## Computed band gap, effective hole mass and effective electron mass for crystals of space group Cm

The table below gives calculated values of the band gap, effective hole mass and effective electron mass for 11 crystals of space group Cm. All calculations used PBE+D3(BJ) as implemented in VASP. All calculations were performed on structures relaxed beforehand with PBEsol.

<table>
<tr><th>crystal</th><th>band gap (eV)</th><th>hole mass (mₑ)</th><th>electron mass (mₑ)</th></tr>
<tr><td>MgZnO2</td><td>2.0</td><td>0.869</td><td>0.27</td></tr>
<tr><td>Mg2Cd2SeS3</td><td>1.9</td><td>0.603</td><td>0.19</td></tr>
<tr><td>MgCdSeS</td><td>1.6</td><td>0.447</td><td>0.16</td></tr>
<tr><td>Mg2Cd2Se3S</td><td>1.6</td><td>0.443</td><td>0.15</td></tr>
<tr><td>Zn5CdSe2S4</td><td>1.5</td><td>0.359</td><td>0.14</td></tr>
<tr><td>Na3Cu5O4</td><td>0.9</td><td>0.958</td><td>1.04</td></tr>
<tr><td>MgCd2HgTe4</td><td>0.8</td><td>0.174</td><td>0.07</td></tr>
<tr><td>Rb3Ge3I6Br2Cl</td><td>0.6</td><td>0.078</td><td>0.12</td></tr>
<tr><td>Rb3Ge3I6BrCl2</td><td>0.5</td><td>0.068</td><td>0.10</td></tr>
<tr><td>Al2GaSb2As</td><td>0.4</td><td>0.136</td><td>0.07</td></tr>
<tr><td>AlIn2Sb2P</td><td>0.3</td><td>0.083</td><td>0.04</td></tr>
</table>

- Of all entries, MgZnO2 has the largest band gap (2.0 eV) and AlIn2Sb2P the smallest (0.3 eV).
- There is a clear tendency for the band gap to be larger in crystals whose effective electron mass is larger.
- One departure from this trend involves Na3Cu5O4 and MgCdSeS: although the effective electron mass of Na3Cu5O4 is larger (1.04 mₑ versus 0.16 mₑ), its band gap, 0.9 eV, is smaller than that of MgCdSeS, 1.6 eV.
- For the 5 entries that contain magnesium, the mean band gap is 1.6 eV, against 0.7 eV for the others.

Compared with measured band gaps, those obtained with PBE+D3(BJ) are usually smaller.